The table lists work function and density of states near the Fermi level for 10 films with (100) faces. I calculated all values with WC in GPAW 26.7.0. Before computing the values, I relaxed the structures with r2SCAN.

| crystal | crystal structure | film | work function (eV) | DOS within 0.2 eV of the Fermi level (states/eV per atom) |
|---|---|---|---|---|
| IrW(100) | Pmma | 11.1 Å | 5.137 | 0.746 |
| W2MoSi6(100) | C2/m | 3.9 Å | 4.757 | 0.844 |
| NiPtGe2(100) | Pmn2_1 | 7.2 Å | 4.752 | 0.494 |
| Si2GeSnC2(100) | I-4m2 | 6.9 Å | 4.530 | 0.249 |
| NiRuMo(100) | C2/m | 9.3 Å | 4.521 | 1.039 |
| WMoSi4(100) | Cmmm | 9.0 Å | 4.373 | 0.468 |
| NiAg2Sn(100) | P4/nmm | 4.2 Å | 4.311 | 0.573 |
| Zr2TaGe2(100) | P4/mbm | 6.9 Å | 3.785 | 1.069 |
| Ti2SiGe(100) | C2/m | 8.7 Å | 3.735 | 0.703 |
| BaMgSi(100) | P4/nmm | 6.9 Å | 3.130 | 0.432 |

The density of states near the Fermi level is highest for Zr2TaGe2(100), with 1.069 states/eV per atom, and lowest for Si2GeSnC2(100), with 0.249 states/eV per atom. I find no clear relation between the density of states near the Fermi level and the work function in this table. I split the table: 5 crystals contain silicon, with a mean density of states near the Fermi level of 0.539 states/eV per atom. The rest have a mean of 0.784 states/eV per atom.